### Table: lattice parameter a, bulk modulus and shear modulus of crystals of space group Fm-3m that contain carbon

Below are 13 crystals of space group Fm-3m that contain carbon. For each one, the table gives lattice parameter a, bulk modulus and shear modulus. The values come from MACE-MPA-0 calculations in MACE.

| crystal | a (Å) | bulk modulus (GPa) | shear modulus (GPa) |
|---|---|---|---|
| Co8CN | 7.3867 | 200.3 | 106.0 |
| Ni8CN | 7.4117 | 211.1 | 82.2 |
| Mn8CN | 7.5188 | 145.2 | 100.6 |
| Fe8CN | 7.5432 | 225.2 | 96.5 |
| Cr6Cu2CN | 7.5854 | 201.8 | 96.8 |
| AlFe6SnC2 | 7.6289 | 201.3 | 109.4 |
| ZnFe6HgC2 | 7.6755 | 222.2 | 104.8 |
| Mn6AlGaC2 | 7.7053 | 163.8 | 95.5 |
| Ti6AlSnC2 | 8.3698 | 147.2 | 78.7 |
| Nb6AlSnC2 | 8.5470 | 180.2 | 58.9 |
| Zr6AlSnC2 | 9.0750 | 130.0 | 65.3 |
| Mg2Sc6C | 9.2507 | 58.0 | 27.6 |
| Ca6SiCO2 | 9.3546 | 62.0 | 40.6 |

Crystals with a higher bulk modulus mostly have a smaller lattice parameter a. Compare ZnFe6HgC2 with Co8CN. ZnFe6HgC2 has the higher bulk modulus: 222.2 GPa against 200.3 GPa. Its lattice parameter a is larger, though: 7.6755 Å against 7.3867 Å. Fe8CN has the highest bulk modulus, at 225.2 GPa. Mg2Sc6C has the lowest, at 58.0 GPa. Group the crystals. 3 of them contain iron, with a mean bulk modulus of 216.2 GPa. The others give a mean of 150.0 GPa.